Table of change in volume per atom and distance to the site's neighbours for point defects in crystals that contain palladium

Below you find the change in volume per atom and distance to the site's neighbours of 8 point defects in crystals that contain palladium. None of these values were measured. They were calculated with EAM in LAMMPS.

```
crystal,crystal structure,defect,change in volume (%),mean distance to neighbours (Å)
Cu4Pd,C2/m,"Ni-doped, cell of 30 atoms",-1.1,2.56
Co2Pd,I4/mmm,11.1% Cu,-0.9,2.62
CoPd,P3m1,6.25% Fe,0.1,2.65
Co9Pd5,P3m1,3.7% Fe,0.1,2.60
CuPd,CsCl type,3.12% Pt,0.1,2.64
Pd,fcc,1.85% Ta,0.5,2.77
Ni2Pd,Immm,10% Pt,1.2,2.63
NiPd,C2/m,12.5% Ag,3.1,2.69
```

There is a tendency in the table. Crystals with a larger distance to the site's neighbours generally show a larger change in volume per atom. It holds for most crystals, but not necessarily for all. Not every crystal follows this trend. Compare CoPd with 6.25% Fe with Ni2Pd with 10% Pt. CoPd with 6.25% Fe has the larger distance to the site's neighbours of the two, 2.65 Å against 2.63 Å. Yet its change in volume per atom is smaller, 0.1 % against 1.2 %. Which crystal has the largest distance to the site's neighbours? The answer is Pd with 1.85% Ta, with 2.77 Å. The smallest distance to the site's neighbours is found for Ni-doped Cu4Pd, with 2.56 Å.